The table below covers 8 crystals that contain tantalum. The c-axis Drude plasma energy and c-axis product of resistivity and mean free path in it were calculated with r2SCAN, using the unnamed plane-wave code.

```
crystal,c-axis Drude plasma energy (eV),c-axis product of resistivity and mean free path (×10⁻¹⁶ Ω m²)
Ta2GaC (R3m),2.563,43.384
TaWN2 (P3m1),3.258,14.046
TaAl3Ag2 (P4mm),3.881,19.214
HfTaC (P3m1),4.715,8.165
TaAl3Cu2 (P4mm),4.978,12.773
Ta3Mo2 (R-3m),5.564,10.493
TiTa2Ru3 (P4/mmm),5.842,6.060
ZrTa2C3 (I4/mmm),7.037,8.742
```

If you sort by c-axis product of resistivity and mean free path, the c-axis Drude plasma energy mostly goes down, so a larger c-axis product of resistivity and mean free path tends to come with a lower c-axis Drude plasma energy. Against the trend, Ta3Mo2 has a larger c-axis product of resistivity and mean free path than HfTaC, 10.493 ×10⁻¹⁶ Ω m² against 8.165 ×10⁻¹⁶ Ω m², and a c-axis Drude plasma energy that is higher, 5.564 eV against 4.715 eV.